## Young's modulus and formation energy for a set of crystals of space group Cm

Calculations with SevenNet-l3i5 in SevenNet 0.13.0 give the Young's modulus and formation energy for each of the 17 crystals of space group Cm in the table.

```
crystal         Young's modulus (GPa)  formation energy (eV/atom)
ZrHfPb2O6                       138.0                      -2.503
ZrHfTa4Nb6N12                   377.2                      -1.199
LuZrAu2Pt2                      116.3                      -0.972
Mg3HgTeS3                        43.0                      -0.966
Mg3Cd2Te3Se2                     35.0                      -0.810
TaNbAsP                         230.2                      -0.793
TaNb2CN2                        401.1                      -0.783
Cr5Te5S3                         55.7                      -0.418
AlGa6As5P2                       84.4                      -0.393
AlGaIn3As5                       65.6                      -0.306
ZnCdHg4Te3Se3                    32.0                      -0.294
RuTeS                            65.0                      -0.284
Al2Ga2InSb2As3                   60.6                      -0.276
WSiGe                           238.4                      -0.143
Al2In4As3N3                      57.2                      -0.109
ZrSi5Ge6                         66.6                       0.078
Si3Ge3Sn2                        71.7                       0.079
```

Comparing the Young's modulus with the formation energy, no clear pattern appears in these data. The highest Young's modulus belongs to TaNb2CN2, at 401.1 GPa. The lowest Young's modulus belongs to ZnCdHg4Te3Se3, at 32.0 GPa.